This table gathers calculated values of surface energy and mean nearest-neighbour distance for 11 films with (010) faces that contain silicon. The calculations used MACE-MPA-0 and were run in MACE 0.3.16.

```
crystal	crystal structure	film	surface energy (J/m²)	mean nearest-neighbour distance (Å)
Cd2SiO4(010)	Pbam	14.6 Å	1.119	1.94
VCoSi(010)	Pnma	3.5 Å	2.352	2.31
NiPtSi2(010)	Pmn2_1	5.4 Å	1.640	2.33
ScCoSi(010)	Pnma	6.0 Å	1.968	2.39
NiPt5SiGe3(010)	Amm2	5.2 Å	1.115	2.42
Pt2SiGe(010)	P2_1/m	7.4 Å	1.211	2.43
Si2Ge3Pb(010)	Imm2	12.2 Å	0.815	2.47
ZrTiSi2(010)	P2_1/m	5.6 Å	1.862	2.50
VW2Si6(010)	C2/m	6.7 Å	1.866	2.53
ZrSi(010)	Cmcm	5.0 Å	1.834	2.60
CaHfSi2(010)	Amm2	6.0 Å	1.356	2.64
```

The surface energy does not follow the mean nearest-neighbour distance in any obvious way here. For VCoSi(010) and NiPtSi2(010), the mean nearest-neighbour distance is almost the same (2.31 Å and 2.33 Å), while the surface energy differs markedly (2.352 J/m² and 1.640 J/m²). At the two ends of the mean nearest-neighbour distance range sit CaHfSi2(010), with 2.64 Å, and Cd2SiO4(010), with 1.94 Å.